Ran 16 crystals of space group P4/mmm in VASP with HSE06. The table lists the resulting minimum direct gaps. Before these runs, all structures were relaxed with r2SCAN. Not computed: mean atomic mass. It is fixed by the formula.

\begin{tabular}{lrr}
\hline
crystal & mean atomic mass (u) & minimum direct gap (eV) \\
\hline
K2PtCl4 & 59 & 3.410 \\
CsCdIBr2 & 106 & 1.731 \\
YSc2N3 & 37 & 0.972 \\
K2NiCl4 & 40 & 3.487 \\
Sr3Zr2SnO9 & 47 & 4.961 \\
K2PdCl4 & 47 & 3.161 \\
SrCaPCl & 49 & 0.912 \\
CsLaSn2O6 & 61 & 2.884 \\
Ca2HfTiO6 & 40 & 3.647 \\
CsLaGe2O6 & 51 & 1.115 \\
LuNbPb2O6 & 78 & 2.243 \\
Pb4TeSe2S & 143 & 0.565 \\
SrTi2SnO6 & 40 & 2.686 \\
CaHf2PbO6 & 70 & 4.288 \\
CaMg2AsN & 36 & 0.615 \\
ScGaN2 & 36 & 1.375 \\
\hline
\end{tabular}

The minimum direct gap of Sr3Zr2SnO9 is the largest here, 4.961 eV. That of Pb4TeSe2S is the smallest, 0.565 eV. Sorting by minimum direct gap says little about mean atomic mass here.